# Calculated maximum zone-centre phonon frequency without LO shift and elastic constant C33 for crystals of space group I4/mmm

The table below holds maximum zone-centre phonon frequency without LO shift and elastic constant C33 for 10 crystals of space group I4/mmm. All values were calculated with PET-OMat-S using UPET 0.3.1.

<table>
<tr><th>crystal</th><th>max. phonon at Γ, no LO shift (cm⁻¹)</th><th>C33 (GPa)</th></tr>
<tr><td>LaGdB8C4</td><td>1346.5</td><td>578.60</td></tr>
<tr><td>Hf2Nb2AlN5</td><td>590.7</td><td>472.82</td></tr>
<tr><td>Ti2TaW5</td><td>270.4</td><td>307.33</td></tr>
<tr><td>ZnPb2Te2Se</td><td>210.0</td><td>52.16</td></tr>
<tr><td>TaNb2W5</td><td>259.6</td><td>380.17</td></tr>
<tr><td>ZrAgGe</td><td>211.2</td><td>174.71</td></tr>
<tr><td>Ti3NbN4</td><td>573.3</td><td>550.61</td></tr>
<tr><td>AlCo2Cu2</td><td>318.7</td><td>160.85</td></tr>
<tr><td>SrMnPb2</td><td>170.3</td><td>30.27</td></tr>
<tr><td>Zr2HfCN2</td><td>560.9</td><td>480.79</td></tr>
</table>

The highest maximum zone-centre phonon frequency without LO shift belongs to LaGdB8C4 (1346.5 cm⁻¹) and the lowest to SrMnPb2 (170.3 cm⁻¹). Where the maximum zone-centre phonon frequency without LO shift is higher, the elastic constant C33 is mostly higher too. AlCo2Cu2 and TaNb2W5 go against the trend. Maximum zone-centre phonon frequency without LO shift: 318.7 cm⁻¹ and 259.6 cm⁻¹. Elastic constant C33: 160.85 GPa and 380.17 GPa, so the elastic constant C33 of AlCo2Cu2 is lower.